The following table gives calculated net spin moment per atom and work function for 6 sheets that contain selenium. The calculations used LDA and were carried out with VASP. Structural relaxation was carried out separately, with PBE, before the properties were computed.

```
crystal	net moment per atom (μB)	work function (eV)
CrPtSe4	0.4	5.7
HfVSe2S2	0.2	5.8
VPtSe2S2	0.2	5.7
CrSe2	0.7	5.6
VSnSe2S2	0.1	5.9
ZrVSe2S2	0.2	5.8
```

As a tendency, the net spin moment per atom is smaller for crystals whose work function is larger. Values of the net spin moment per atom lie between 0.1 μB, for VSnSe2S2, and 0.7 μB, for CrSe2.